Collected here are the band gaps of 10 crystals of three elements, as obtained from mBJ calculations in VASP. Prior to the calculations reported here, each structure was relaxed with PBEsol. The mean atomic mass in the table is not a result of the calculations but follows from the formula.

| crystal | structure | band gap (eV) | mean atomic mass (u) |
|---|---|---|---|
| AlBN2 | Pmn2_1 | 5.6 | 16.45 |
| MgSiN2 | Pna2_1 | 5.5 | 20.10 |
| LaAlO3 | Imma | 4.5 | 42.78 |
| SnSiO4 | P2_1 | 4.3 | 35.13 |
| GaInO3 | R32 | 3.7 | 46.51 |
| TiSnO4 | I4_1/a | 3.5 | 38.43 |
| Zn2CdS3 | P3m1 | 3.0 | 56.56 |
| GeSn3O8 | Immm | 2.6 | 46.40 |
| GaAlAs2 | P-4m2 | 1.8 | 61.64 |
| Mg2HgTe3 | P3m1 | 1.2 | 105.33 |

Where the mean atomic mass is higher, the band gap is mostly smaller. LaAlO3 and SnSiO4 run against this tendency: the mean atomic mass of LaAlO3 is higher (42.78 u against 35.13 u), yet its band gap is larger (4.5 eV against 4.3 eV). Of all the entries, AlBN2 reaches the largest band gap and Mg2HgTe3 the smallest band gap, at 5.6 eV and 1.2 eV respectively.